Calculations with PET-OMAD-S, carried out in UPET, yielded the minimum optical phonon frequency, density and maximum zone-centre phonon frequency without LO shift of the 8 crystals of two elements shown in the table.

```
crystal  structure  min. optical phonon at Γ (cm⁻¹)  density (g/cm³)  max. phonon at Γ, no LO shift (cm⁻¹)
Sn3N4       P6_3/m                             -267            5.892                                 755.3
RhS2        rutile                             -105            5.413                                 447.5
In4Cu         Ccce                               27            7.706                                 168.8
ZrHf       WC type                               77           10.146                                 141.6
RuAs4          P-1                               97            7.087                                 293.7
MgBi       WC type                              122            7.245                                 207.3
BaN2        I4/mmm                              219            5.101                                1581.5
NiO       P4_2/mmc                              224            6.514                                 668.8
```

A higher maximum zone-centre phonon frequency without LO shift is in general accompanied by a lower density. An exception is formed by Sn3N4 and RhS2: Sn3N4 has the higher maximum zone-centre phonon frequency without LO shift (755.3 cm⁻¹ against 447.5 cm⁻¹), yet its density is higher (5.892 g/cm³ against 5.413 g/cm³).

In the table, negative phonon frequencies denote imaginary frequencies, which indicate that the structure is not stable in this form.